Calculations with PET-OMat-S in UPET supplied the Debye temperature, Young's modulus, density and bulk modulus shown here for 13 crystals of space group C2/m.

| crystal | elastic Debye temperature (K) | Young's modulus (GPa) | density (g/cm³) | bulk modulus (GPa) |
|---|---|---|---|---|
| Sc5Al3N8 | 875.12 | 343 | 4.159 | 208.03 |
| ScAl2In2N5 | 649.67 | 288 | 6.042 | 191.32 |
| GeBiSbTe4 | 128.70 | 27 | 6.929 | 30.67 |
| MnRhSb6 | 269.39 | 102 | 7.151 | 60.49 |
| CrMo3N2 | 539.87 | 309 | 8.812 | 261.31 |
| HfNb4N5 | 531.66 | 307 | 9.159 | 269.15 |
| Ru3OsSb8 | 326.86 | 177 | 9.276 | 117.65 |
| Hf2Nb3C2N3 | 540.53 | 349 | 10.057 | 260.18 |
| Zn2Ni3Pt | 328.81 | 156 | 11.094 | 168.26 |
| Ta5CrC6 | 524.24 | 409 | 13.009 | 305.53 |
| Hf2Ta3 | 179.80 | 88 | 15.130 | 135.18 |
| CrW7 | 365.43 | 348 | 17.728 | 282.79 |
| Ta2W3 | 284.21 | 230 | 17.972 | 248.04 |

Among all entries, Sc5Al3N8 shows the highest Debye temperature (875.12 K) and GeBiSbTe4 the lowest (128.70 K). Sorting by Debye temperature shows a tendency: the higher the Debye temperature, the higher the Young's modulus, with some departures. For ScAl2In2N5 (Debye temperature 649.67 K, Young's modulus 288 GPa) and Ta5CrC6 (Debye temperature 524.24 K, Young's modulus 409 GPa), the tendency fails: the higher Debye temperature belongs to ScAl2In2N5, yet its Young's modulus is lower. Also against the trend: Sc5Al3N8 has a higher Debye temperature than Hf2Nb3C2N3 (875.12 K vs. 540.53 K) but a lower Young's modulus (343 GPa vs. 349 GPa).